## Computed mean nearest-neighbour distance and surface energy for a set of films with (001) faces that contain oxygen

For 12 films with (001) faces that contain oxygen, the mean nearest-neighbour distance and surface energy were calculated with rigid-ion Morse. The program used was LAMMPS 22 Jul 2025. The table below shows the results.

```
crystal	crystal structure	film	mean nearest-neighbour distance (Å)	surface energy (J/m²)
Ba2TiO4(001)	I4/mmm	6.7 Å	2.23	0.63
CaO(001)	rock salt	9.7 Å	2.39	0.81
Li2O(001)	Pnma	11.7 Å	1.96	0.84
GeSnO4(001)	I4_1/a	8.0 Å	1.79	0.99
MgSnO3(001)	C2/m	12.0 Å	1.98	1.06
MgZnO2(001)	I4_1/amd	10.6 Å	2.08	1.06
ZrTiO4(001)	I4_1/a	7.8 Å	1.86	1.25
Sc2SnO5(001)	Cmcm	5.2 Å	1.99	1.47
CaTiO3(001)	Pnma	8.0 Å	1.98	1.66
Mg4ZnO5(001)	Immm	22.1 Å	2.09	2.04
SnO2(001)	Pa-3	5.2 Å	1.97	2.15
ZrO2(001)	P4_2/mnm	8.2 Å	2.04	3.00
```

The mean nearest-neighbour distance is largest for CaO(001), at 2.39 Å, and smallest for GeSnO4(001), at 1.79 Å. The mean nearest-neighbour distance does not follow the surface energy in any clear way for these crystals.